The minimum direct gap and effective hole mass given here for 9 crystals of three elements were obtained by calculation, using PBEsol as implemented in Quantum ESPRESSO 7.5. All crystal structures in this set come from an earlier relaxation with LDA. Please keep in mind that the mean atomic mass follows from the formula alone and did not come out of the calculations.

```
crystal   structure  minimum direct gap (eV)  hole mass (mₑ)  mean atomic mass (u)
Si2GeN4      P2_1/m                     3.94            1.13                 26.40
Mg3ZnS4        P3m1                     2.73            0.59                 33.32
AlInO3          R3c                     2.63            2.74                 37.96
Mg3ZnO4        P3m1                     2.15            1.00                 25.29
Mg3ZnSe4       P3m1                     1.96            0.43                 56.77
Al3As2P        Imm2                     1.44            0.27                 43.63
Al3AsP2        Imm2                     1.43            0.31                 36.30
LiBS2          P3m1                     1.33            0.89                 20.47
Al2SbAs         R3m                     0.56            0.20                 62.66
```

As a general tendency, the minimum direct gap is larger where the effective hole mass is larger. Not every pair follows the trend. Mg3ZnO4, whose effective hole mass is larger than that of Mg3ZnS4 (1.00 mₑ versus 0.59 mₑ), has a minimum direct gap of 2.15 eV, which is smaller than the 2.73 eV found for Mg3ZnS4.